Calculated shear modulus, elastic constant C13, volume per atom and Poisson's ratio for crystals of space group P3m1

This table holds the shear modulus, elastic constant C13, volume per atom and Poisson's ratio of 12 crystals of space group P3m1. The numbers come from SevenNet-l3i5 calculations run in SevenNet 0.13.0.

```
crystal,shear modulus (GPa),C13 (GPa),volume per atom (Å³),Poisson's ratio
In3AsP2,29.2,31.7,27.452,0.275
Ga3SbAs2,25.5,31.4,25.607,0.291
AlGa2Sb2As,20.1,27.2,27.838,0.295
Zn4SeS3,26.8,39.5,21.125,0.319
Al3NiCu,47.6,80.2,14.348,0.333
Al7Co4Rh3,45.7,118.8,13.889,0.359
Mg4SiSnO8,31.2,57.2,11.664,0.360
Zn2CdHg3S6,16.2,39.0,24.591,0.365
Cd4SeS3,15.2,37.1,27.136,0.365
Hg4SeS3,12.8,33.9,28.035,0.374
Cu2AgAuSn4,15.4,54.4,21.575,0.394
TiMo2SiC4,28.4,152.2,12.393,0.428
```

Crystals with a larger volume per atom tend to have a lower shear modulus. Compare In3AsP2 (volume per atom 27.452 Å³, shear modulus 29.2 GPa) with Cu2AgAuSn4 (volume per atom 21.575 Å³, shear modulus 15.4 GPa). In3AsP2 has the larger volume per atom, yet the higher shear modulus. Likewise, AlGa2Sb2As does not follow the trend when set against Cd4SeS3. Its volume per atom is larger (27.838 Å³ versus 27.136 Å³). But its shear modulus is higher (20.1 GPa versus 15.2 GPa). Down one group, with all else fixed: Zn4SeS3 26.8 GPa, Cd4SeS3 15.2 GPa, Hg4SeS3 12.8 GPa. The shear modulus decreases at each step. 3 crystals in the table contain aluminium. Their mean shear modulus is 37.8 GPa. For the others, the mean is 22.3 GPa. The shear modulus is highest for Al3NiCu (47.6 GPa) and lowest for Hg4SeS3 (12.8 GPa).

Some of these crystals are known only on paper. These calculations do not tell us which ones can be made.